The table lists the Poisson's ratio, maximum zone-centre phonon frequency without LO shift and Debye temperature of 17 crystals of space group C2/m, calculated with SevenNet-l3i5 in SevenNet 0.13.0.

```
crystal     Poisson's ratio  max. phonon at Γ, no LO shift (cm⁻¹)  elastic Debye temperature (K)
Al4GeO8                0.27                                 858.6                          751.2
HfSi3Se8               0.27                                 363.5                          251.4
Ti2Cr2C3               0.29                                 682.5                          613.5
ScGaO3                 0.31                                 692.1                          547.2
Ca2TiTeO6              0.31                                 685.5                          526.6
Ti3VO8                 0.32                                 753.0                          703.9
Co5Rh                  0.32                                 288.6                          433.3
Cu2PdPt                0.36                                 210.6                          293.0
HfRuSn2O6              0.36                                 719.8                          357.1
MnRu5Sn6               0.37                                 233.4                          249.2
AgPt2Ir                0.37                                 199.7                          216.2
Mg2ZnCdSe4             0.38                                 226.3                          216.0
Hg4SeS3                0.39                                 213.6                          152.6
MgHf4Pt                0.40                                 243.0                          169.6
LaInAu2O4              0.40                                 600.4                          206.6
TaGa6W                 0.43                                 210.2                          184.2
Ta6Nb                  0.45                                 170.1                          143.9
```

At the top of the Debye temperature scale stands Al4GeO8 with 751.2 K, at the bottom Ta6Nb with 143.9 K. Ordered by Poisson's ratio, the crystals fall roughly into the reverse order of Debye temperature.

One departure from this trend concerns Ti3VO8 and HfSi3Se8. Although the Poisson's ratio of Ti3VO8 is higher (0.32 versus 0.27), its Debye temperature is higher (703.9 K versus 251.4 K). Splitting the table into the 3 crystals that contain titanium and the rest gives a mean Debye temperature of 614.7 K for the first group and 298.0 K for the second.